**Surface energy, net spin moment per atom and work function of films that contain vanadium**

Listed here are 12 films that contain vanadium together with their surface energy, net spin moment per atom and work function, each value having been calculated at the PBE level in GPAW.

| crystal | crystal structure | film | surface energy (J/m²) | net moment per atom (μB) | work function (eV) |
|---|---|---|---|---|---|
| VF2(001) | rutile | 8.2 Å | 0.95 | 1.0 | 2.545 |
| VAu4(110) | I4/m | 9.2 Å | 1.01 | 0.5 | 4.865 |
| VFeB2(010) | Amm2 | 9.0 Å | 3.58 | 0.5 | 4.428 |
| VAl3(100) | I4/mmm | 3.8 Å | 1.86 | 0.4 | 4.381 |
| V4GaS8(001) | F-43m | 9.7 Å | 0.27 | 0.4 | 5.139 |
| VO2(100) | P4_2/mnm | 9.2 Å | 0.47 | 0.3 | 5.800 |
| VSi2(0001) | P6_422 | 6.4 Å | 2.08 | 0.3 | 4.120 |
| TaVO4(100) | Cmmm | 9.9 Å | 1.04 | 0.3 | 4.224 |
| TaVSe4(100) | Cmmm | 8.7 Å | 0.21 | 0.3 | 5.218 |
| VWO4(100) | Cmmm | 13.3 Å | 0.82 | 0.3 | 4.683 |
| TiVO4(100) | I-4m2 | 7.5 Å | 0.42 | 0.1 | 4.719 |
| VCo2Si(110) | Heusler | 6.0 Å | 1.90 | 0.1 | 4.581 |

The extremes of the work function in this set are VO2(100), at 5.800 eV, and VF2(001), at 2.545 eV, the former being the largest and the latter the smallest. A higher surface energy is usually accompanied by a smaller work function in this table.

Not every crystal fits. VFeB2(010) has a higher surface energy than VF2(001) (3.58 J/m² against 0.95 J/m²), but a larger work function (4.428 eV against 2.545 eV). VAu4(110) and VWO4(100) also run against the tendency: the surface energy is higher for VAu4(110), at 1.01 J/m² compared with 0.82 J/m², while the work function of VAu4(110), 4.865 eV, is larger than that of VWO4(100), 4.683 eV.